**Calculated surface energy and mean nearest-neighbour distance for films with (100) faces**

The table below lists the surface energy and mean nearest-neighbour distance of 15 films with (100) faces, all calculated with PET-OMat-S in UPET 0.3.1.

| crystal | crystal structure | film | surface energy (J/m²) | mean nearest-neighbour distance (Å) |
|---|---|---|---|---|
| WMo(100) | Cmmm | 10.9 Å | 3.56 | 2.6740 |
| BaPd2As2(100) | I4/mmm | 6.8 Å | 0.57 | 2.6866 |
| MgCuP(100) | Pnma | 12.9 Å | 0.80 | 2.4447 |
| TaW5(100) | P2/m | 5.5 Å | 3.51 | 2.5813 |
| ScTaB2(100) | Pmn2_1 | 6.3 Å | 2.63 | 2.0517 |
| W2Mo(100) | C2/m | 4.8 Å | 3.55 | 2.6544 |
| AlNi2As(100) | Pmn2_1 | 3.5 Å | 1.32 | 2.3037 |
| HfTiN(100) | Cmmm | 7.0 Å | 1.90 | 2.1190 |
| ZrTiSiGe(100) | P2_1/m | 9.7 Å | 1.79 | 2.5879 |
| VO2(100) | rutile | 6.8 Å | 1.04 | 1.8646 |
| TaAl2Ni(100) | I-4m2 | 7.6 Å | 1.75 | 2.5208 |
| AlFe2B2(100) | Cmmm | 7.2 Å | 2.82 | 1.9910 |
| Mg4ZnPd(100) | C2/m | 10.0 Å | 0.66 | 2.7633 |
| TaNbRu2(100) | P2/m | 9.0 Å | 2.15 | 2.6555 |
| TaSiAs(100) | P4/nmm | 10.4 Å | 1.93 | 2.5975 |

At the top end for mean nearest-neighbour distance is Mg4ZnPd(100) with 2.7633 Å. At the bottom is VO2(100) with 1.8646 Å. As far as this table goes, the surface energy doesn't follow the mean nearest-neighbour distance in any consistent way.